## Comparison of crystals that contain tin by density and volume per atom

Below are the density and volume per atom of 12 crystals that contain tin, obtained from r2SCAN calculations in GPAW. The mean atomic mass is not a calculated result but follows directly from the chemical formula. These calculations say nothing about whether each crystal can be made. Some of them exist only on paper.

| crystal | structure | density (g/cm³) | mean atomic mass (u) | volume per atom (Å³) |
|---|---|---|---|---|
| Au5Sn | F-43m | 15.236 | 183.93 | 20.046 |
| PdSn | Pnma | 9.584 | 112.56 | 19.502 |
| SiSn7 | Cm | 5.403 | 107.38 | 33.004 |
| GeSn4C | P3m1 | 5.868 | 93.25 | 26.385 |
| SiSnPbC | Pmm2 | 6.722 | 91.50 | 22.605 |
| ZnSnAs2 | I-42d | 5.508 | 83.48 | 25.168 |
| Zn2GeSnAs4 | I-4 | 5.421 | 77.72 | 23.806 |
| NbGeSnC | Pmm2 | 6.281 | 74.06 | 19.581 |
| Cu2HgSnS4 | I-42m | 5.558 | 71.83 | 21.460 |
| Ba2TiSnS6 | P4mm | 4.078 | 63.36 | 25.800 |
| Si11Sn5 | Pm | 3.864 | 56.41 | 24.239 |
| TiSnO4 | F-43m | 2.417 | 38.43 | 26.404 |

The density broadly decreases as the volume per atom increases across the table. One departure from this trend concerns GeSn4C and Zn2GeSnAs4. Although the volume per atom of GeSn4C is larger (26.385 Å³ versus 23.806 Å³), its density is higher (5.868 g/cm³ versus 5.421 g/cm³).

Density is mean atomic mass divided by volume per atom, so the heavier atoms of GeSn4C (93.25 u on average, against 77.72 u for Zn2GeSnAs4) make it denser than Zn2GeSnAs4 even though each of its atoms occupies more volume. Another counterexample concerns SiSn7 and Si11Sn5. Although SiSn7 has the larger volume per atom of the two (33.004 Å³ versus 24.239 Å³), its density is higher (5.403 g/cm³ versus 3.864 g/cm³). The mean atomic mass of SiSn7 is 107.38 u, against 56.41 u for Si11Sn5. This heavier average more than offsets the larger volume per atom of SiSn7, so SiSn7 is the denser of the two, density being mean atomic mass over volume per atom. The smallest volume per atom, 19.502 Å³, belongs to PdSn, and the largest, 33.004 Å³, to SiSn7. Splitting the table into the 3 crystals that contain silicon and the rest gives a mean volume per atom of 26.616 Å³ for the first group and 23.128 Å³ for the second.